We calculated the change in volume per atom and distance to the site's neighbours of 11 point defects in crystals that contain tantalum with PBEsol, using VASP 6.6.1, and the results are given below.

```
crystal     crystal structure                      defect  change in volume (%)  mean distance to neighbours (Å)
TaNb3P4                    C2   O-doped, cell of 32 atoms                -1.730                             2.43
Ba2TaRuO6               Fm-3m  Ge-doped, cell of 40 atoms                -1.281                             1.94
Ba2ZrTaO6              P4/mmm   K-doped, cell of 30 atoms                -0.735                             2.95
Ta6AgAu                  Pm-3  Cu-doped, cell of 32 atoms                -0.681                             2.82
TaNb2CN2                 P3m1  Mo-doped, cell of 24 atoms                -0.634                             2.19
Ta2NbSbO10                 Cm                        5% N                -0.318                             1.99
TaNbP2                   Pmm2                     6.25% S                -0.249                             2.52
TaAs2                    C2/m                    16.7% Nb                 0.071                             2.84
Ta3Sn                   Pm-3n                    8.33% Hf                 1.100                             3.08
TaCo2             cubic Laves  Mo-doped, cell of 24 atoms                 2.299                             2.38
Ta3CN2                   Imm2                      25% Si                 4.329                             2.38
```

Ta3CN2 with 25% Si had the largest change in volume per atom, 4.329 %, and O-doped TaNb3P4 the smallest, -1.730 %. Across the table, the distance to the site's neighbours gave no clear indication of the change in volume per atom.